## Computed formation energy and volume per atom for crystals that contain barium

For 16 crystals that contain barium, we calculated the formation energy and volume per atom. The calculations used MACE-MPA-0 and were carried out in MACE.

| crystal | formation energy (eV/atom) | volume per atom (Å³) |
|---|---|---|
| BaReBiSb (I4/mmm) | −0.0095 | 29.7 |
| BaHfAl4 (F-43m) | −0.0641 | 20.7 |
| BaLi2GeSe4 (I-42m) | −1.1529 | 26.3 |
| Ba6GeSnO2 (Fm-3m) | −1.3754 | 32.3 |
| BaLi2S2 (P-3m1) | −1.5946 | 23.2 |
| BaTiS3 (cubic perovskite) | −1.6121 | 22.4 |
| BaSrRu2O6 (P4/mmm) | −1.8768 | 13.0 |
| Ba2IrO4 (I4/mmm) | −2.0061 | 16.0 |
| BaSr2Sn3O9 (P4/mmm) | −2.3362 | 14.1 |
| Ba2SrZrSn2O9 (P3m1) | −2.6909 | 14.7 |
| Ba2LaPO6 (Fm-3m) | −2.8007 | 14.3 |
| Ba2SrZr2SnO9 (Cmmm) | −3.0287 | 14.9 |
| Ba2TiNbO6 (P4/mmm) | −3.0783 | 13.8 |
| Ba3Sc2HfO9 (P-3m1) | −3.1321 | 14.9 |
| BaSrScTaO6 (P4/nmm) | −3.3428 | 14.0 |
| BaSrHfTiO6 (P4_2/mmc) | −3.3758 | 13.6 |

As a rule, the formation energy is higher where the volume per atom is larger. Ba3Sc2HfO9 and BaSrRu2O6 go against this tendency. Ba3Sc2HfO9 has the larger volume per atom, 14.9 Å³ against 13.0 Å³. Yet its formation energy is lower, −3.1321 eV/atom against −1.8768 eV/atom. The formation energy spans a range from −3.3758 eV/atom for BaSrHfTiO6 to −0.0095 eV/atom for BaReBiSb.